For 8 crystals of space group I-4m2 the table gives elastic constant C13, Young's modulus, elastic constant C33 and formation energy, each value calculated at the HSE06 level with VASP.

```
crystal      C13 (GPa)  Young's modulus (GPa)  C33 (GPa)  formation energy (eV/atom)
Al4GaSb2As3       47.7                   99.1     100.92                      −0.459
Al4GaAs3P2        57.8                  120.4     126.92                      −0.625
Al4GaAs3N2        79.7                  148.9     146.13                      −0.518
Zr2SiGeO8        152.1                  257.4     468.38                      −3.024
ZrSiGeSnO8       152.3                  243.2     471.48                      −2.453
ZrHfSiGeO8       152.9                  267.3     483.93                      −3.046
SiGeSn2O8        153.0                  231.5     450.35                      −1.881
Hf2SiGeO8        154.2                  278.0     493.36                      −3.066
```

- On the whole, the higher the formation energy, the lower the Young's modulus, as a rule rather than without fail.
- The tendency does not hold for every pair. Al4GaAs3N2 has the higher formation energy (−0.518 eV/atom against −0.625 eV/atom for Al4GaAs3P2), yet its Young's modulus of 148.9 GPa is higher than that of Al4GaAs3P2, at 120.4 GPa.
- Hf2SiGeO8 comes out with the highest Young's modulus in the table, 278.0 GPa, while Al4GaSb2As3 has the lowest, 99.1 GPa.

These calculations don't tell us whether all of these crystals can actually be made, and some of them exist only on paper.